### Table of density of states near the Fermi level, work function and maximum atomic spin moment for films with (100) faces

Listed are 7 films with (100) faces with their density of states near the Fermi level, work function and maximum atomic spin moment, all calculated with AM05 as implemented in SIESTA. Before these calculations, all structures had been relaxed with PBE.

| crystal | crystal structure | film | DOS within 0.2 eV of the Fermi level (states/eV per atom) | work function (eV) | max. spin moment of an atom (μB) |
|---|---|---|---|---|---|
| TiFeB2(100) | Pmn2_1 | 9.1 Å | 0.6 | 4.0 | 1.110 |
| FeCoPd(100) | I4mm | 7.0 Å | 1.0 | 4.0 | 3.166 |
| CrTeC(100) | Pmn2_1 | 5.1 Å | 0.4 | 4.3 | 2.356 |
| V2SeO3(100) | – | 9 Å, Se at the surface | 0.5 | 5.1 | 1.408 |
| VO2(100) | – | 9 Å, O at the surface | 0.4 | 5.5 | 1.333 |
| V2SO3(100) | – | 9 Å, S at the surface | 0.4 | 5.7 | 1.357 |
| TiVO4(100) | Cmmm | 9.8 Å | 0.4 | 5.8 | 0.989 |

For the 4 crystals that contain vanadium, the mean work function comes to 5.5 eV, while the other crystals give 4.1 eV. As a rule, though not strictly, the density of states near the Fermi level falls as the work function rises in this table. V2SeO3(100) and CrTeC(100) go against this tendency: V2SeO3(100) has the larger work function (5.1 eV against 4.3 eV), yet its density of states near the Fermi level is higher (0.5 states/eV per atom against 0.4 states/eV per atom).